For 10 crystals of space group C2/m that contain oxygen, the volume per atom and band gap were calculated with CP2K 2026.2 at the LDA level and are given in the table.

| crystal | volume per atom (Å³) | band gap (eV) |
|---|---|---|
| Al4GeO8 | 9.6 | 4.1 |
| Ga4GeO8 | 10.7 | 2.3 |
| Na2ZnSnO4 | 10.9 | 1.8 |
| Co2CuBiO4 | 11.0 | 0.0 |
| Sc2Si2O7 | 11.1 | 4.4 |
| Zn2Sn3O8 | 12.0 | 1.5 |
| In4GeO8 | 12.9 | 1.0 |
| In2O3 | 13.0 | 0.8 |
| Cd2Ag3BiO6 | 15.3 | 0.0 |
| In3Ag5O4 | 17.9 | 0.0 |

Of all crystals in the table, In3Ag5O4 has the largest volume per atom, at 17.9 Å³. Al4GeO8 has the smallest, at 9.6 Å³. Crystals with a larger band gap mostly have a smaller volume per atom. This does not hold for In4GeO8 and Co2CuBiO4: In4GeO8 has the larger band gap of the two, 1.0 eV compared with 0.0 eV, while its volume per atom of 12.9 Å³ is larger than the 11.0 Å³ of Co2CuBiO4. With LDA, calculated band gaps tend to be smaller than the measured values.